Computed electron affinity and minimum direct gap for films that contain selenium

For 12 films that contain selenium, we calculated the electron affinity and minimum direct gap. The calculations used r2SCAN and were carried out in VASP. Before these calculations, the structures had already been relaxed with PBE.

```
crystal	crystal structure	film	electron affinity (eV)	minimum direct gap (eV)
Nb2Se3(010)	P2_1/m	3.4 Å	4.66	0.2
Pb3TeSe2(010)	C2/m	13.4 Å	3.93	1.0
GeSnSe2(11-20)	R3m	8.2 Å	3.95	1.1
Sn2SeS(100)	Pmn2_1	8.2 Å	4.09	1.2
Bi2Se3(100)	Pnma	11.7 Å	4.33	1.4
Sn2Pb3SeS4(11-20)	R3m	8.5 Å	3.31	1.4
Pb3Se2S(11-20)	P-3m1	8.7 Å	3.40	1.6
Pb2TeSe(11-20)	R-3m	4.5 Å	3.40	1.7
Sb4Te5Se(010)	C2/m	4.2 Å	3.55	1.7
SnPbSe2(100)	P4/nmm	4.3 Å	3.39	1.7
GaCuSeS(010)	Cc	3.9 Å	3.56	2.3
BaSe(110)	rock salt	4.7 Å	1.45	3.0
```

At the top of the electron affinity scale sits Nb2Se3(010), with 4.66 eV. At the bottom sits BaSe(110), with 1.45 eV. There is a clear tendency here. The electron affinity is usually smaller when the minimum direct gap is larger. GaCuSeS(010) and Sn2Pb3SeS4(11-20) go against this tendency. GaCuSeS(010) has the larger minimum direct gap, 2.3 eV against 1.4 eV. Yet its electron affinity is larger, 3.56 eV against 3.31 eV.